## Calculated effective electron masses of crystals that contain selenium

This table lists the effective electron masses of 12 crystals that contain selenium, calculated with rSCAN in GPAW. All geometries were relaxed with PBEsol first, and the values here were calculated on those. The mean atomic mass is taken from the formula rather than from the calculations.

```
crystal	structure	electron mass (mₑ)	mean atomic mass (u)
Zn3SeS2	P3m1	0.18	56.54
NaBiSe2	R-3m	0.20	97.48
BeCdSeS	P3m1	0.21	58.11
K5CuSe3	P-62m	0.29	55.11
K5AgSe3	P-62m	0.29	60.03
Be4Te3Se	P-4m2	0.36	62.23
Sr4TeSe3	Pm-3m	0.37	89.37
CaSe	rock salt	0.39	59.52
Ca2SeS	P4/mmm	0.40	47.80
NaYSe2	R-3m	0.50	67.46
Al4TeSeS2	Pm	0.50	47.33
Zr2Hf2TeSe3S4	P1	1.11	86.02
```

The largest effective electron mass in the table belongs to Zr2Hf2TeSe3S4, at 1.11 mₑ, and the smallest effective electron mass belongs to Zn3SeS2, at 0.18 mₑ. The effective electron mass doesn't follow the mean atomic mass in any obvious pattern across this table. For the 4 crystals that contain tellurium, the mean effective electron mass comes to 0.58 mₑ. The remaining crystals average 0.31 mₑ.